Let's look at 12 crystals of space group P3m1. We use VASP with rev-vdW-DF2 to calculate their formation energy and volume per atom, and the table sums them up. The formula alone fixes the mean atomic mass, so that column needs no calculation.

| crystal | mean atomic mass (u) | formation energy (eV/atom) | volume per atom (Å³) |
|---|---|---|---|
| Lu2Au2GeSn | 155.9 | -0.739 | 21.4 |
| HgSnSb2Te5 | 133.4 | -0.140 | 31.4 |
| In2GeSb2Te7 | 119.9 | -0.170 | 31.0 |
| Pb3As4P2I4 | 114.7 | 0.101 | 35.5 |
| Nb4Te7S | 108.1 | -0.513 | 25.2 |
| Sn4Te3Se5 | 104.4 | -0.115 | 27.5 |
| Nb2PtSe4S2 | 84.5 | -0.740 | 20.9 |
| TiReTeSeS2 | 84.1 | -0.606 | 21.0 |
| MoSnSe3S | 80.6 | -0.328 | 22.2 |
| SiGePbC | 80.0 | 0.753 | 20.4 |
| Fe3Cu3Se5S | 65.4 | -0.092 | 19.2 |
| Ti7SiC8 | 28.7 | 0.275 | 11.8 |

Pb3As4P2I4 has the largest volume per atom in the table, 35.5 Å³, and Ti7SiC8 has the smallest, 11.8 Å³. If we compare any two crystals, the one with the higher mean atomic mass most often has the larger volume per atom as well. Take Lu2Au2GeSn and Pb3As4P2I4. The mean atomic mass of Lu2Au2GeSn is higher, 155.9 u against 114.7 u, but its volume per atom, 21.4 Å³, is smaller than that of Pb3As4P2I4, 35.5 Å³.